Calculated density and mean nearest-neighbour distance of crystals of space group I4/mmm

Using PET-OMat-S in UPET, we calculated the density and mean nearest-neighbour distance of 15 crystals of space group I4/mmm, and the results are collected in the table below. The mean atomic mass needs no calculation of this kind, as it follows from the formula alone.

| crystal | density (g/cm³) | mean nearest-neighbour distance (Å) | mean atomic mass (u) |
|---|---|---|---|
| MgHg2 | 10.3 | 2.97 | 141.8 |
| ScAg2 | 7.6 | 2.93 | 86.9 |
| Ag3Pd | 10.5 | 2.88 | 107.5 |
| Pt5Rh3 | 17.8 | 2.77 | 160.5 |
| Ca4Sb2O | 3.8 | 2.70 | 60.0 |
| FePt2 | 17.0 | 2.66 | 148.7 |
| TiSi2 | 4.0 | 2.65 | 34.7 |
| Zn6SnSe7 | 6.1 | 2.64 | 76.0 |
| VW4Si10 | 8.7 | 2.58 | 71.1 |
| LaGe2 | 5.9 | 2.58 | 94.7 |
| TaVGe | 10.2 | 2.57 | 101.5 |
| LaRu2P2 | 7.5 | 2.52 | 80.6 |
| ZrHf2C3 | 10.5 | 2.32 | 80.7 |
| Hf2Ti3N5 | 9.0 | 2.12 | 57.1 |
| SrO2 | 4.6 | 1.89 | 39.9 |

For density, Pt5Rh3 sits at the upper end of the table with 17.8 g/cm³ and Ca4Sb2O at the lower end with 3.8 g/cm³. On the whole, crystals with a higher mean atomic mass also have a higher density, though the rule is not strict. The comparison of LaGe2 with Hf2Ti3N5 goes against the trend. With 94.7 u to 57.1 u, LaGe2 has the higher mean atomic mass, but with 5.9 g/cm³ to 9.0 g/cm³, its density is the lower of the two. Although its atoms are heavier, LaGe2 is less dense than Hf2Ti3N5. This comes down entirely to space: each atom in LaGe2 occupies 26.82 Å³, compared with 10.57 Å³ in Hf2Ti3N5.